Below are the product of resistivity and mean free path, basal-plane phonon-limited resistivity at 300 K, lattice parameter a and density of 6 crystals of the CdI2 type that contain silicon, all calculated in the unnamed plane-wave code at the r2SCAN level.

```
crystal	resistivity × mean free path (×10⁻¹⁶ Ω m²)	basal-plane phonon-limited resistivity at 300 K (μΩ cm)	a (Å)	density (g/cm³)
BaSi2	27.475	28.0	4.0571	4.2
SiTe2	21.683	70.2	3.7978	5.3
CaSi2	39.380	20.7	3.8815	2.5
Ta2Si	18.264	20.0	3.3372	12.3
Nb2Si	12.308	14.9	3.3987	6.7
SrSi2	40.127	22.6	3.9741	3.4
```

The density mostly falls as the product of resistivity and mean free path rises: a larger product of resistivity and mean free path tends to come with a lower density. Compare Ta2Si and Nb2Si: the product of resistivity and mean free path is 18.264 ×10⁻¹⁶ Ω m² against 12.308 ×10⁻¹⁶ Ω m², so larger for Ta2Si, but the density of Ta2Si, 12.3 g/cm³, is higher than the 6.7 g/cm³ of Nb2Si.